Crystals of space group P-6m2: minimum optical phonon frequency, elastic constant C12 and elastic constant C11

None of the values below were measured. The minimum optical phonon frequency, elastic constant C12 and elastic constant C11 of these 12 crystals of space group P-6m2 were calculated with MACE-MPA-0 in MACE. The column for mean atomic mass is the exception here: it is read off the formula, not computed.

```
crystal	mean atomic mass (u)	min. optical phonon at Γ (cm⁻¹)	C12 (GPa)	C11 (GPa)
Sc2CdSnO6	41.70	-215	187	200
La2HfN2O2	73.76	21	158	202
AlGaAg2O4	47.06	28	86	241
Ca3TaAs2C	66.15	35	70	38
RuMo3N4	55.62	39	241	518
GaSb2P3	67.69	51	59	42
Ru7Si4	74.53	56	280	358
Ti12TlCd2Sn	70.14	65	122	143
HfNb3C2N2	63.66	91	212	511
NiPtRh6	108.90	93	198	435
Ti2TaN3	53.12	122	204	609
TaVBe2B2	45.26	233	161	683
```

By and large, the higher the elastic constant C11, the higher the elastic constant C12. Not every pair fits. With an elastic constant C11 of 683 GPa, TaVBe2B2 is ahead of Ru7Si4 at 358 GPa, but its elastic constant C12 of 161 GPa is lower than the 280 GPa of Ru7Si4. TaVBe2B2 tops the list for elastic constant C11 with 683 GPa, while Ca3TaAs2C comes last with 38 GPa. In the table below, a negative phonon frequency is the usual shorthand for an imaginary one, and an imaginary frequency means the structure is not stable in this form.